A table of films with (10-11) faces with their mean nearest-neighbour distance, band gap, electron affinity and ionisation energy

The table below lists the mean nearest-neighbour distance, band gap, electron affinity and ionisation energy of 7 films with (10-11) faces, all calculated with r2SCAN+D3(BJ) in the unnamed code.

| crystal | crystal structure | film | mean nearest-neighbour distance (Å) | band gap (eV) | electron affinity (eV) | ionisation energy (eV) |
|---|---|---|---|---|---|---|
| LiNbO3(10-11) | R-3 | 8.7 Å | 1.88 | 4.1 | 3.5 | 7.62 |
| GaInO3(10-11) | R-3 | 8.6 Å | 1.91 | 1.7 | 4.8 | 6.56 |
| Ca2SF2(10-11) | P-3m1 | 9.0 Å | 2.30 | 1.4 | 0.9 | 2.32 |
| Al2O3(10-11) | R-3c | 7.9 Å | 1.76 | 4.6 | 3.0 | 7.64 |
| MgZn2N2(10-11) | P-3m1 | 7.7 Å | 2.06 | 0.8 | 3.3 | 4.04 |
| GeO2(10-11) | P3_121 | 10.3 Å | 1.71 | 1.4 | 6.4 | 7.83 |
| ZnGeO3(10-11) | R-3 | 16.5 Å | 1.85 | 2.5 | 4.8 | 7.31 |

The mean nearest-neighbour distance and the ionisation energy tend to move in opposite directions: crystals with a larger mean nearest-neighbour distance usually have a lower ionisation energy. One exception: LiNbO3(10-11) has a larger mean nearest-neighbour distance than ZnGeO3(10-11) (1.88 Å against 1.85 Å), while its ionisation energy is higher (7.62 eV against 7.31 eV). The ionisation energy ranges from 2.32 eV for Ca2SF2(10-11) up to 7.83 eV for GeO2(10-11).